The table lists elastic constant C13, elastic constant C33 and mean nearest-neighbour distance for 9 crystals of space group P3m1, calculated at the MACE-MPA-0 level with MACE 0.3.16.

| crystal | C13 (GPa) | C33 (GPa) | mean nearest-neighbour distance (Å) |
|---|---|---|---|
| La2Lu2Y2O9 | 88.8 | 162.65 | 2.305 |
| ZnGeAsP | 30.6 | 137.70 | 2.365 |
| TiTa2Co8Mo | 140.9 | 306.83 | 2.479 |
| NiCu2Ir | 113.4 | 293.90 | 2.542 |
| LaAlAsP | 41.7 | 100.61 | 2.553 |
| Al3CoAg2 | 68.5 | 198.44 | 2.601 |
| LiCrAsI | 20.1 | 58.97 | 2.696 |
| AuPd3SnBi | 77.2 | 107.94 | 2.806 |
| MgCd3Te4 | 20.8 | 59.70 | 2.859 |

In general, the elastic constant C13 is higher where the elastic constant C33 is higher. The tendency does not hold for ZnGeAsP and LaAlAsP. With a higher elastic constant C33 (137.70 GPa against 100.61 GPa), ZnGeAsP still has a lower elastic constant C13 (30.6 GPa against 41.7 GPa). TiTa2Co8Mo has the highest elastic constant C13 in the table (140.9 GPa), and LiCrAsI has the lowest elastic constant C13 (20.1 GPa).

Some of these crystals exist only on paper. Calculations of this kind leave open whether they can be made.